Computed formation energy and net spin moment per atom of crystals of space group P-3m1

This entry collects the formation energy and net spin moment per atom of 16 crystals of space group P-3m1. All values come from PBE calculations run in VASP 6.6.1.

| crystal | formation energy (eV/atom) | net moment per atom (μB) |
|---|---|---|
| Gd8Se3SO8 | −3.09 | 2.800 |
| Ca2ZrVS6 | −1.33 | 0.064 |
| MnNiP2 | −0.48 | 0.450 |
| Mn2Pd3Sn | −0.31 | 1.427 |
| V2GaPd2Rh | −0.29 | 0.000 |
| Mn7Zn6Pt15 | −0.28 | 1.001 |
| ZrTiFe4 | −0.27 | 0.961 |
| Fe3Ni2Pd4Si3 | −0.26 | 0.804 |
| AlFe2Co3 | −0.26 | 1.625 |
| ZrTiMn4 | −0.21 | 0.336 |
| Li3MnZn2Ge2 | −0.19 | 0.000 |
| MnFe2Ni9 | −0.10 | 1.209 |
| HfTiCr4 | −0.08 | 0.000 |
| Fe3Co4Ni2Sn3 | −0.02 | 1.182 |
| Ti5Cr2Cu21 | 0.11 | 0.288 |
| Co6AgIr | 0.15 | 1.341 |

No crystal here exceeds Co6AgIr in formation energy, and none falls below Gd8Se3SO8, whose value of −3.09 eV/atom compares with 0.15 eV/atom for Co6AgIr. No consistent pattern links the net spin moment per atom to the formation energy among these crystals.